These 12 crystals that contain gallium are listed with their longitudinal speed of sound, effective electron mass, refractive index and static permittivity, which we calculated with PBEsol in VASP 6.6.1.

```
crystal,structure,longitudinal speed of sound (km/s),electron mass (mₑ),long-wavelength refractive index,static relative permittivity
AlGaInP3,Cm,5.93,0.15,3.15,12.40
ScGaCu2O4,C2/m,6.39,0.48,2.47,12.71
Sc2GaIn3N6,C2/m,6.95,0.21,3.09,50.88
Al3GaH12,R-3m,7.13,0.43,2.03,9.84
YAl2Ga2InN6,P1,7.14,0.23,2.44,11.86
Sc2Ga3InN6,P-3m1,7.34,0.35,3.03,45.03
Ga3AlN4,P-43m,7.86,0.21,2.35,9.88
GaBO3,R-3c,8.35,0.57,1.93,10.55
Sc2AlGa3N6,P2/m,8.36,0.24,2.98,60.90
ScAlGa2N4,P2/m,8.43,0.29,2.81,46.06
GaBN2,R3m,8.98,0.43,2.33,10.93
Al2GaB3N6,Cm,10.47,0.60,2.25,10.30
```

The largest effective electron mass belongs to Al2GaB3N6, at 0.60 mₑ, and the smallest effective electron mass to AlGaInP3, at 0.15 mₑ. A higher refractive index usually comes with a smaller effective electron mass here, with some exceptions. Sc2Ga3InN6 breaks this: its refractive index is higher than that of Ga3AlN4, 3.03 against 2.35, yet its effective electron mass is larger, 0.35 mₑ against 0.21 mₑ. Compare Ga3AlN4 and GaBN2: the refractive index is almost equal (2.35 against 2.33), the effective electron mass is not (0.21 mₑ against 0.43 mₑ).